### The volume per atom, shear modulus and density of crystals of four elements

Using VASP 6.6.1 with rVV10, the volume per atom, shear modulus and density were calculated for 8 crystals of four elements, and the results are gathered in the table.

| crystal | volume per atom (Å³) | shear modulus (GPa) | density (g/cm³) |
|---|---|---|---|
| WMoSe2S2 (P-6m2) | 20.0 | 34.7 | 7.0 |
| TiSnPb2O6 (P4mm) | 14.5 | 35.3 | 7.8 |
| Ga4TeSeS2 (P3m1) | 25.5 | 17.8 | 4.5 |
| Ge4TeSe2S (Pm) | 25.8 | 13.5 | 4.9 |
| Mg2AsPSe6 (R3) | 25.1 | 16.7 | 4.2 |
| As2TeH4C (P2_1/c) | 18.9 | 3.3 | 3.2 |
| PbSb2Te2S2 (R-3m) | 30.1 | 21.6 | 6.1 |
| WMoSe2S2 (P3m1) | 20.0 | 35.0 | 7.0 |

Of all entries, TiSnPb2O6 shows the highest shear modulus, 35.3 GPa, and As2TeH4C the lowest, 3.3 GPa. Broadly, crystals with a higher density also tend to have a higher shear modulus.

Ge4TeSe2S does not fit this tendency: its density is higher than that of Ga4TeSeS2 (4.9 g/cm³ against 4.5 g/cm³), yet its shear modulus is lower (13.5 GPa against 17.8 GPa). On average, the shear modulus comes to 14.1 GPa for the 4 crystals that contain tellurium and to 30.4 GPa for the others.